Listed below are 12 crystals of space group P3m1 with their elastic constant C11 and shear modulus, all calculated in VASP 6.6.1 with PBE.

| crystal | C11 (GPa) | shear modulus (GPa) |
|---|---|---|
| Al3SbPN | 88.2 | 23.6 |
| AlInSbP | 83.4 | 25.2 |
| MnZnSO | 131.5 | 27.2 |
| AlGa2SbAs2 | 105.4 | 34.0 |
| TaNbGe | 192.7 | 34.3 |
| Al3SbAs2 | 111.4 | 35.0 |
| ZrWSi | 194.6 | 35.8 |
| TaNbSi | 205.8 | 38.5 |
| TiSi3C4 | 403.5 | 97.0 |
| TaNbC | 440.0 | 124.7 |
| Si3SnC4 | 389.4 | 144.0 |
| NbMoCN | 495.3 | 196.7 |

Of the crystals listed, NbMoCN has the highest elastic constant C11, at 495.3 GPa, and AlInSbP the lowest, at 83.4 GPa. A higher shear modulus mostly goes with a higher elastic constant C11. AlInSbP has a higher shear modulus than Al3SbPN (25.2 GPa against 23.6 GPa). Its elastic constant C11, at 83.4 GPa, is nevertheless lower than the 88.2 GPa of Al3SbPN. The elastic constant C11 decreases steadily along TaNbC 440.0 GPa, TaNbSi 205.8 GPa, TaNbGe 192.7 GPa, where only one element changes down its group. The 4 crystals that contain carbon have a mean elastic constant C11 of 432.1 GPa. The others average 139.1 GPa.